The substitution energy and gap between filled and empty levels shown in the table for 10 ruthenium-doped crystals are not measured but computed, using r2SCAN as implemented in VASP.

| crystal | crystal structure | defect | substitution energy (eV) | gap between filled and empty levels (eV) |
|---|---|---|---|---|
| Cu2ZnSnS4 | I-42m | Ru-doped, cell of 32 atoms | 1.131 | 0.34 |
| GaInP2 | Cm | Ru-doped, cell of 32 atoms | 1.706 | 0.03 |
| CuSbS2 | Pnma | Ru-doped, cell of 32 atoms | 1.888 | 0.13 |
| InP | wurtzite | Ru-doped, cell of 48 atoms | 1.892 | 0.00 |
| GaN | zinc blende | Ru-doped, cell of 32 atoms | 4.773 | 0.00 |
| Ta3N5 | Cmcm | Ru-doped, cell of 48 atoms | 5.984 | 0.56 |
| KNbO3 | R3m | Ru-doped, cell of 35 atoms | 7.095 | 1.34 |
| MgTa2O6 | P4_2/mnm | Ru-doped, cell of 36 atoms | 7.512 | 1.34 |
| YTaO4 | P2/c | Ru-doped, cell of 24 atoms | 7.823 | 1.22 |
| HfSiO4 | I4_1/amd | Ru-doped, cell of 48 atoms | 11.152 | 1.37 |

The two ends of the table in substitution energy are Ru-doped HfSiO4, with 11.152 eV, and Ru-doped Cu2ZnSnS4, with 1.131 eV, the former having the highest substitution energy and the latter the lowest substitution energy. Crystals with a larger gap between filled and empty levels tend to have a higher substitution energy as well, although this is a tendency rather than a strict rule. A counterexample is provided by Ru-doped Cu2ZnSnS4, whose gap between filled and empty levels of 0.34 eV is larger than the 0.00 eV of Ru-doped GaN, while its substitution energy (1.131 eV) is nevertheless lower than the 4.773 eV of Ru-doped GaN. A mean substitution energy of 8.396 eV is found for the 4 crystals that contain oxygen, against 2.896 eV for all the rest.

Throughout, the defects carry no charge, and their energies assume that atoms are exchanged with the pure elements.